For 14 films with (010) faces, the table gives the ionisation energy, electron affinity and band gap as calculated with HSE06@PBE in GPAW. The geometries come from an earlier relaxation with r2SCAN.

| crystal | crystal structure | film | ionisation energy (eV) | electron affinity (eV) | band gap (eV) |
|---|---|---|---|---|---|
| PbSO3(010) | P2_1/m | 5.4 Å | 6.93 | 2.494 | 4.435 |
| KClO3(010) | P2_1/m | 14.0 Å | 7.78 | 0.927 | 6.848 |
| LiInSe2(010) | Pna2_1 | 8.4 Å | 6.63 | 3.835 | 2.793 |
| CaCl2(010) | Pnnm | 16.0 Å | 8.82 | 1.964 | 6.851 |
| BiSI(010) | Pnma | 8.3 Å | 6.64 | 3.708 | 2.930 |
| CsO(010) | Immm | 12.7 Å | 3.55 | 0.980 | 2.571 |
| Ga2InAsP2(010) | Cm | 6.0 Å | 5.65 | 4.516 | 1.131 |
| GaIn2P3(010) | Imm2 | 12.1 Å | 5.46 | 3.666 | 1.790 |
| LiBO2(010) | P2_1/c | 10.9 Å | 7.79 | 0.871 | 6.918 |
| Si4GeSn(010) | Imm2 | 12.0 Å, H-capped | 4.40 | 3.359 | 1.043 |
| Al4GaSb4As(010) | Cm | 6.5 Å | 5.28 | 4.625 | 0.654 |
| PbF2(010) | Pnma | 9.6 Å | 7.14 | 1.602 | 5.533 |
| ZrHfSe4(010) | P2_1/m | 7.9 Å | 5.61 | 3.825 | 1.789 |
| AlB3P2N2(010) | Cm | 4.6 Å | 5.85 | 4.545 | 1.308 |

No crystal in the table exceeds the ionisation energy of CaCl2(010) (8.82 eV), and none falls below that of CsO(010) (3.55 eV). Crystals with a higher ionisation energy tend to have a larger band gap as well.

A counterexample is Ga2InAsP2(010), whose ionisation energy of 5.65 eV is higher than the 3.55 eV of CsO(010), while its band gap, 1.131 eV, is smaller than the 2.571 eV found for CsO(010). A further exception is AlB3P2N2(010). Its ionisation energy of 5.85 eV is higher than that of GaIn2P3(010) (5.46 eV), yet its band gap of 1.308 eV is smaller than the 1.790 eV of GaIn2P3(010).